## Substitution energy and change in volume per atom of aluminium-doped crystals

This brief covers 11 aluminium-doped crystals. Their substitution energy and change in volume per atom were calculated with PET-OMAD-S, run in UPET.

```
crystal   crystal structure                      defect  substitution energy (eV)  change in volume (%)
Pt3Pb            Cu3Au type  Al-doped, cell of 32 atoms                    -2.301                 -1.58
SiO2               P4_2/mnm  Al-doped, cell of 24 atoms                     1.450                  1.92
InP                wurtzite  Al-doped, cell of 48 atoms                    -0.652                 -0.93
Mg2Zn5O7                R3m  Al-doped, cell of 42 atoms                    -0.393                 -0.22
TaSiC2                 P3m1  Al-doped, cell of 36 atoms                    -0.320                  0.77
TiTaSi4                Amm2  Al-doped, cell of 30 atoms                     0.041                  0.37
PtSn2              fluorite  Al-doped, cell of 24 atoms                    -0.459                 -1.58
CoNi2Si6               Immm  Al-doped, cell of 36 atoms                    -0.226                  0.38
Si3Sn                  R-3m  Al-doped, cell of 32 atoms                    -0.004                 -1.08
Ge                 P6_3/mmc  Al-doped, cell of 36 atoms                     0.166                  0.26
Ga4AsP3               P-4m2  Al-doped, cell of 32 atoms                    -0.257                  0.10
```

The change in volume per atom and the substitution energy broadly move together: crystals with a larger change in volume per atom generally have a higher substitution energy. Compare Al-doped TaSiC2 with Al-doped Si3Sn: the change in volume per atom is 0.77 % against -1.08 %, so larger for Al-doped TaSiC2, while the substitution energy of Al-doped TaSiC2 is lower, -0.320 eV against -0.004 eV. Similarly, Al-doped CoNi2Si6 has a larger change in volume per atom than Al-doped Ge, at 0.38 % compared with 0.26 %, while its substitution energy is lower, at -0.226 eV compared with 0.166 eV. Of the entries, 5 contain silicon. Their mean change in volume per atom is 0.47 %, compared with -0.66 % for the others.